For 7 crystals that contain sulfur, band gaps were computed with PBE+D3, using SIESTA 5.4.2, and are collected below. The geometries used here come from an earlier relaxation with PBEsol. The column for mean atomic mass is fixed by each formula and was not calculated. Not all of these crystals are known to be makeable, and calculations like these cannot tell. Some are paper crystals only.

```
crystal             band gap (eV)  mean atomic mass (u)
Zn4HgTe2Se2S (R3m)          0.000                    91
Zn4HgTe2SeS2 (R3m)          0.000                    86
Zn4HgTe2S3 (R3m)            0.000                    81
CdCu2SnS4 (I-42m)           0.188                    61
MgCdTeS (P3m1)              0.778                    74
MgZn3HgS5 (R3m)             1.208                    58
MgZn4S5 (R3m)               2.584                    45
```

As a rule, though with exceptions, the band gap is smaller in crystals whose mean atomic mass is higher. Not every pair follows the tendency. The mean atomic mass of MgCdTeS is higher than that of CdCu2SnS4 (74 u versus 61 u), while its band gap of 0.778 eV is larger than the 0.188 eV of CdCu2SnS4.